## Computed change in volume per atom and distance to the site's neighbours for a set of point defects in crystals that contain oxygen

Listed below are change in volume per atom and distance to the site's neighbours for 9 point defects in crystals that contain oxygen. None of the values is measured, since all come from PET-OMat-S calculations in UPET 0.3.1.

```
crystal    crystal structure                      defect  change in volume (%)  mean distance to neighbours (Å)
Ta2O5                   Cmmm                       20% N                  2.13                            2.092
CaHf2PbO6               Imm2  La-doped, cell of 40 atoms                  0.84                            2.490
BaSrTi2O6                 Cm                     16.7% P                 28.33                            2.514
MgO                rock salt  Te-doped, cell of 54 atoms                  4.26                            2.365
TiO2                    C2/m                     3.12% N                  0.31                            1.788
Ba2YCu3O7               Pmmm                     14.3% N                  0.57                            1.905
MgZn2CdO4               Amm2  Ni-doped, cell of 32 atoms                 -0.25                            2.004
YTaO4                   P2_1                     12.5% F                  3.14                            2.263
ZrHf3O8                P-4m2  Ti-doped, cell of 48 atoms                 -0.65                            1.891
```

Crystals with a larger distance to the site's neighbours tend to have a larger change in volume per atom. A counterexample is found in La-doped CaHf2PbO6 and YTaO4 with 12.5% F. With 2.490 Å against 2.263 Å, La-doped CaHf2PbO6 has the larger distance to the site's neighbours. With 0.84 % against 3.14 %, its change in volume per atom is still smaller than that of YTaO4 with 12.5% F.